For 8 point defects in crystals that contain magnesium, the maximum atomic spin moment and gap between filled and empty levels were calculated with PBEsol, using Quantum ESPRESSO, and the results are collected in the following table.

```json
[
  {"crystal": "MgZnO2", "crystal structure": "P-6m2", "defect": "Cu-doped, cell of 32 atoms", "max. spin moment of an atom (μB)": 0.616, "gap between filled and empty levels (eV)": 0.483},
  {"crystal": "MgF2", "crystal structure": "P4_2/mnm", "defect": "F interstitial, cell of 25 atoms", "max. spin moment of an atom (μB)": 0.433, "gap between filled and empty levels (eV)": 1.322},
  {"crystal": "Mg3Zn2O5", "crystal structure": "C2/m", "defect": "Ag-doped, cell of 30 atoms", "max. spin moment of an atom (μB)": 0.390, "gap between filled and empty levels (eV)": 0.236},
  {"crystal": "MgGeN2", "crystal structure": "P3m1", "defect": "Mg vacancy, −2.25% biaxial strain in the (0001) plane, cell of 35 atoms", "max. spin moment of an atom (μB)": 0.387, "gap between filled and empty levels (eV)": 0.116},
  {"crystal": "MgO", "crystal structure": "wurtzite", "defect": "Mg vacancy, cell of 35 atoms", "max. spin moment of an atom (μB)": 0.337, "gap between filled and empty levels (eV)": 0.000},
  {"crystal": "Mg5CdO6", "crystal structure": "C2/m", "defect": "Mg vacancy (site 1 of 3), cell of 23 atoms", "max. spin moment of an atom (μB)": 0.328, "gap between filled and empty levels (eV)": 0.000},
  {"crystal": "Mg2SiSnN4", "crystal structure": "I-4", "defect": "Mg vacancy (site 2 of 2), cell of 31 atoms", "max. spin moment of an atom (μB)": 0.318, "gap between filled and empty levels (eV)": 0.343},
  {"crystal": "MgGa2O4", "crystal structure": "Imma", "defect": "Zn-doped, cell of 28 atoms", "max. spin moment of an atom (μB)": 0.144, "gap between filled and empty levels (eV)": 0.000}
]
```

Separating out the 5 crystals that contain oxygen gives a mean gap between filled and empty levels of 0.144 eV for this group and 0.594 eV for the others. Crystals with a larger maximum atomic spin moment tend, on the whole, to have a larger gap between filled and empty levels as well. The Mg vacancy in MgGeN2 departs from this tendency. Its maximum atomic spin moment is larger than that of the Mg vacancy in Mg2SiSnN4 (0.387 μB against 0.318 μB), yet its gap between filled and empty levels is smaller (0.116 eV against 0.343 eV).